**Table of elastic constant C13 and density for crystals that contain zinc**

Below are 18 crystals that contain zinc with their elastic constant C13 and density, each calculated with MACE-MPA-0+D3(BJ) using MACE.

| crystal | structure | C13 (GPa) | density (g/cm³) |
|---|---|---|---|
| Cs2Zn3SeN2 | P6/mmm | -1 | 4.164 |
| Mg2Zn3O5 | I-4m2 | 117 | 4.483 |
| Zn2GaIn3O8 | R-3m | 99 | 6.452 |
| TiZn2GeO6 | R3 | 99 | 5.598 |
| HfZnAl2O6 | P-3m1 | 63 | 5.827 |
| Zn2AlGa3O8 | R-3m | 107 | 5.669 |
| MgZn4O5 | R3m | 90 | 5.016 |
| ZnHg4Te5 | I-4m2 | 37 | 7.373 |
| ZnS | wurtzite | 45 | 4.142 |
| Mg3Zn4CdO8 | P3m1 | 95 | 4.776 |
| ZnSnO2 | P4mm | 6 | 5.436 |
| ZnH2O2 | P-3m1 | 33 | 3.988 |
| Zn2Ga2CdO6 | R3m | 103 | 6.008 |
| Mg3ZnGe2O8 | P-3m1 | 63 | 4.383 |
| ZnPb3O4 | I4mm | 25 | 8.357 |
| Zn2PI | P3m1 | 14 | 4.728 |
| Zn3Cd2HgS6 | P3m1 | 44 | 5.032 |
| ZnSn7O8 | I4mm | 36 | 6.005 |

The elastic constant C13 and the density show no clear relation in this table. The density ranges from 3.988 g/cm³ for ZnH2O2 to 8.357 g/cm³ for ZnPb3O4.